### A worked example: mean nearest-neighbour distances in crystals of three elements

We calculated the mean nearest-neighbour distances of 12 crystals of three elements with PBEsol, running the calculations in VASP. The table gathers the results. Unlike the other values, the mean atomic mass is simply worked out from the formula of each crystal.

```
crystal    structure  mean atomic mass (u)  mean nearest-neighbour distance (Å)
Ba2TeS          R-3m                 108.6                                3.266
SrPbS2        P4/mmm                  89.7                                2.965
Y3SeS2          Immm                  68.3                                2.725
NiPtW2          Pmmm                 155.4                                2.607
TiPtGe2       Pmn2_1                  97.1                                2.561
Zr3Pd4Si2      P-62m                  83.9                                2.560
Al3Sb2P       Cmc2_1                  59.2                                2.472
Al2TeSe2          P1                  67.9                                2.420
CsIF2           R-3m                  74.5                                2.315
Na3InF6        Fm-3m                  29.8                                2.258
KBrO3         P2_1/m                  33.4                                1.895
WPO5          P4/nmm                  42.1                                1.643
```

For mean nearest-neighbour distance, the table runs from 1.643 Å for WPO5 up to 3.266 Å for Ba2TeS. Sort the rows by mean atomic mass and the mean nearest-neighbour distance mostly climbs along with it, so a higher mean atomic mass usually means a larger mean nearest-neighbour distance. Not every pair follows this rule. NiPtW2 has a higher mean atomic mass than SrPbS2 (155.4 u against 89.7 u), yet its mean nearest-neighbour distance is smaller: 2.607 Å against 2.965 Å.